The table below lists the Young's modulus, bulk modulus, elastic constant C44 and elastic constant C11 of 12 crystals of space group P-3m1 that contain selenium, calculated with PBE+D3(BJ) in the unnamed plane-wave code.

```
crystal     Young's modulus (GPa)  bulk modulus (GPa)  C44 (GPa)  C11 (GPa)
Re2TeSe3                     71.9                  42         24      91.19
ZrTiSe2S2                    68.9                  39         16     122.24
HfTiSe4                      68.5                  39         18     113.28
Zr2Hf3Se10                   65.0                  37         15     118.10
Hf2Se3S                      64.8                  37         13     125.50
ZrSeS                        63.8                  37         13     118.77
ZrPt3Se8                     62.4                  47         26     121.27
Hf2SnSe6                     57.6                  35         11     114.65
SnSeS                        53.0                  35         11     113.13
Ga2SeS                       50.1                  33         10     100.69
Hf3SnSe8                     49.7                  35         11      97.74
GaInSe2                      40.6                  28          9      74.12
```

If the crystals are compared in pairs, the one with the higher elastic constant C44 usually also has the higher Young's modulus. Compare ZrPt3Se8 with ZrTiSe2S2: ZrPt3Se8 has the higher elastic constant C44 (26 GPa against 16 GPa) but the lower Young's modulus (62.4 GPa against 68.9 GPa). The 3 crystals that contain tin have a mean Young's modulus of 53.4 GPa, compared with 61.8 GPa for the others. At the top of the range for Young's modulus is Re2TeSe3, with 71.9 GPa. At the bottom is GaInSe2, with 40.6 GPa.